# Crystals of space group P4/nmm: Grüneisen parameter, elastic constant C33 and mean nearest-neighbour distance

The table below covers 8 crystals of space group P4/nmm and gives the Grüneisen parameter, elastic constant C33 and mean nearest-neighbour distance of each. PBEsol calculations in VASP supply every value.

```
crystal  Grüneisen parameter at 300 K  C33 (GPa)  mean nearest-neighbour distance (Å)
VRuN                             2.11      502.1                                 2.00
ZrSiO                            1.98      431.5                                 2.23
CuW                              1.96      373.2                                 2.57
BaBrF                            1.78       55.6                                 2.90
KCdP                             1.32       48.4                                 2.91
NaAlSi                           1.32       67.0                                 2.75
LiBeP                            1.27      117.0                                 2.33
PbIF                             0.73       14.8                                 2.80
```

- KCdP has the largest mean nearest-neighbour distance in the table, at 2.91 Å, and VRuN has the smallest, at 2.00 Å.
- A larger mean nearest-neighbour distance generally goes with a lower elastic constant C33 in this table.
- The tendency does not hold for CuW and LiBeP. Although CuW has a larger mean nearest-neighbour distance (2.57 Å, against 2.33 Å for LiBeP), its elastic constant C33 of 373.2 GPa is higher than the 117.0 GPa of LiBeP.